Net spin moment per atom, mean nearest-neighbour distance and surface energy of films with (010) faces that contain manganese

All the values in the table below come from calculations, not measurements: PBEsol in GPAW 26.7.0 was used to work out the net spin moment per atom, mean nearest-neighbour distance and surface energy of 7 films with (010) faces that contain manganese.

```
crystal         crystal structure    film  net moment per atom (μB)  mean nearest-neighbour distance (Å)  surface energy (J/m²)
MnFeB2(010)                Pmc2_1   8.1 Å                      0.85                                1.922                  3.485
Mn2GaB(010)                Pmn2_1  12.9 Å                      1.00                                2.102                  1.754
MnCoSi(010)                  Pnma   7.2 Å                      1.24                                2.311                  2.725
MnCd2S3(010)                 Imm2   6.0 Å                      0.83                                2.406                  0.471
MnMo(010)                    Cmmm   4.2 Å                      0.50                                2.457                  2.925
NbMn(010)                    Cmmm   6.7 Å                      0.51                                2.547                  2.263
MnZnCdTe3(010)               Imm2   8.8 Å                      0.83                                2.645                  0.330
```

Of the crystals in the table, MnCoSi(010) has the largest net spin moment per atom, at 1.24 μB, and MnMo(010) has the smallest, at 0.50 μB. The net spin moment per atom and the mean nearest-neighbour distance tend to move in opposite directions in this table, although not without exception. Compare MnCoSi(010) with MnFeB2(010). Although MnCoSi(010) has the larger net spin moment per atom of the two (1.24 μB and 0.85 μB), its mean nearest-neighbour distance of 2.311 Å is larger than the 1.922 Å of MnFeB2(010).